### Project table of films that contain tin with surface energy and density of states near the Fermi level

This table holds the surface energy and density of states near the Fermi level for 10 films that contain tin. None of it is measured: the numbers were computed with PBEsol, using VASP.

```
crystal,crystal structure,film,surface energy (J/m²),DOS within 0.2 eV of the Fermi level (states/eV per atom)
AuSn2(001),I4/mmm,6.5 Å,0.36,0.51
GeSn2Pb3(010),Imm2,20.9 Å,0.53,0.28
BaGa4Sn(11-20),P3m1,7.1 Å,0.53,0.25
AuSn(11-20),NiAs type,4.3 Å,0.67,0.45
PdSn4(001),Ccce,12.8 Å,0.80,0.47
CuAgPdSn(100),Pmn2_1,9.0 Å,1.01,0.38
CuAuSn2(010),Imm2,5.3 Å,1.12,0.62
Ti2HgSn(110),Pmmm,7.3 Å,1.25,1.32
CoCuSn2(11-20),P-3m1,7.9 Å,1.34,0.76
ZnIrRuSn(110),P4mm,8.8 Å,1.55,0.83
```

There is a rough trend in the table: a higher surface energy mostly comes with a higher density of states near the Fermi level. An exception to watch for is CuAgPdSn(100). Its surface energy of 1.01 J/m² is above the 0.36 J/m² of AuSn2(001), and still its density of states near the Fermi level (0.38 states/eV per atom) is lower than that of AuSn2(001) (0.51 states/eV per atom). No crystal in the table has a surface energy above that of ZnIrRuSn(110) (1.55 J/m²) or below that of AuSn2(001) (0.36 J/m²).